LDA calculations in GPAW 26.7.0 give the band gaps shown below for 6 crystals of 6 elements. Structures were relaxed beforehand with r2SCAN. The column of mean atomic mass needs no calculation, since the formula fixes it.

| crystal | mean atomic mass (u) | band gap (eV) |
|---|---|---|
| Cu2HgSiTeSeS2 (Cm) | 78.31 | 0.193 |
| SnPbBiSbCl2O4 (Cm) | 79.15 | 1.589 |
| SnPbBiSbCl2O4 (Amm2) | 79.15 | 1.972 |
| Cu4Hg2GePbSe2S6 (Cm) | 80.34 | 0.000 |
| Cu2HgGeTeSeS2 (Cm) | 83.88 | 0.000 |
| Cu2HgSnTeSeS2 (Cm) | 89.64 | 0.000 |

Crystals whose band gap is larger tend to have a lower mean atomic mass. One case against the tendency is SnPbBiSbCl2O4 (Amm2) versus Cu2HgSiTeSeS2: band gap 1.972 eV against 0.193 eV, but mean atomic mass 79.15 u against 78.31 u, so the mean atomic mass of SnPbBiSbCl2O4 (Amm2) is higher.